### A survey of density and effective electron mass in crystals of space group R-3m

The table below lists the calculated density and effective electron mass of 10 crystals of space group R-3m, obtained with LAK in VASP.

| crystal | density (g/cm³) | electron mass (mₑ) |
|---|---|---|
| ZrHfO4 | 8.3 | 1.060 |
| CuBiF4 | 6.7 | 0.899 |
| Sc2Al2InN5 | 5.2 | 0.591 |
| SrMgS2 | 3.2 | 0.465 |
| Sr3P2O8 | 4.5 | 0.456 |
| Li4IN | 2.9 | 0.417 |
| HfGeO4 | 8.7 | 0.404 |
| Y2Sc2InN5 | 5.7 | 0.399 |
| CaZnO2 | 4.8 | 0.330 |
| CsPt2Te3 | 7.1 | 0.285 |

Of all entries, HfGeO4 shows the highest density, 8.7 g/cm³, and Li4IN the lowest, 2.9 g/cm³. The density does not follow the effective electron mass in any clear way across this set. With an effective electron mass of 0.404 mₑ for HfGeO4 and 0.399 mₑ for Y2Sc2InN5, the two are almost alike in this respect, but their density is quite different: 8.7 g/cm³ against 5.7 g/cm³.